Calculations with PBE+D3(BJ) in VASP 6.6.1 give the mean nearest-neighbour distances of the 12 crystals of space group P4mm listed below. The column of mean atomic masses is derived from the formulas rather than computed.

```
crystal      mean atomic mass (u)  mean nearest-neighbour distance (Å)
MgTiO3                      24.03                               1.8814
MgZnSn2O4                   48.89                               2.0710
Mg2Cd3Sn3O8                 54.37                               2.1618
SrSnO2                      59.58                               2.2876
ZnCdSn2O4                   59.90                               2.1592
LiBiO2                      61.98                               2.0519
AgSbBr2F2                   71.24                               2.4820
Fe4Te3S                     79.78                               2.3950
InHgO2                      86.85                               2.2159
CeBiSe2Cl2                  96.32                               2.8225
In2SbAs                    106.58                               2.8726
Ga2BiSb                    117.55                               2.8744
```

The largest mean nearest-neighbour distance belongs to Ga2BiSb (2.8744 Å), the smallest mean nearest-neighbour distance to MgTiO3 (1.8814 Å). The mean nearest-neighbour distance and the mean atomic mass tend to rise together: a larger mean nearest-neighbour distance usually comes with a higher mean atomic mass. The tendency does not hold for Mg2Cd3Sn3O8 and LiBiO2. The mean nearest-neighbour distance of Mg2Cd3Sn3O8 is larger (2.1618 Å against 2.0519 Å), but its mean atomic mass is lower (54.37 u against 61.98 u).